**Calculated densities of states near the Fermi level of crystals that contain titanium**

For 20 crystals that contain titanium, the densities of states near the Fermi level were calculated with LDA, using GPAW, and are collected in the table below. The geometry of each crystal was taken from a previous relaxation with r2SCAN+D3(BJ). Note on the mass column: these values follow from the formulas and are not calculated results.

| crystal | structure | mean atomic mass (u) | DOS within 0.2 eV of the Fermi level (states/eV per atom) |
|---|---|---|---|
| TiS2 | CdI2 type | 37 | 0.180 |
| TiCl3 | R-3 | 39 | 0.675 |
| TiNbS4 | P-6m2 | 45 | 0.564 |
| ZrTiSeS3 | P3m1 | 52 | 0.203 |
| TiTaSnS6 | P3m1 | 60 | 0.285 |
| TiTaSnS6 | R3 | 60 | 0.201 |
| TiWS4 | Cm | 60 | 0.550 |
| TiSiP2I2 | Pm | 65 | 0.305 |
| TiSe2 | CdI2 type | 69 | 0.340 |
| TiSnSe3S | Pm | 73 | 0.316 |
| Zr2TiSe5S | Cm | 73 | 0.127 |
| TiNbSe | P4/nmm | 73 | 0.637 |
| HfTiSe2S2 | Pm | 75 | 0.131 |
| TiWSe2S2 | P3m1 | 76 | 0.269 |
| ZrTiSe4 | P2/m | 76 | 0.230 |
| HfTiSe4 | P-3m1 | 90 | 0.214 |
| TiTaSe4 | P-3m1 | 91 | 0.484 |
| HfTiTe2Se2 | Pm | 107 | 0.323 |
| TiWTe2Se2 | P-6m2 | 107 | 0.391 |
| TiPtTe4 | P2/m | 126 | 0.649 |

Sorting the crystals by mean atomic mass leaves the density of states near the Fermi level without any clear order, so the two appear unrelated in this set. Although HfTiSe4 and TiTaSe4 are nearly equal in mean atomic mass, 90 u against 91 u, they differ clearly in density of states near the Fermi level, 0.214 states/eV per atom against 0.484 states/eV per atom. Not all of these crystals are known to exist outside of calculations, and results of this kind do not decide whether they can be made.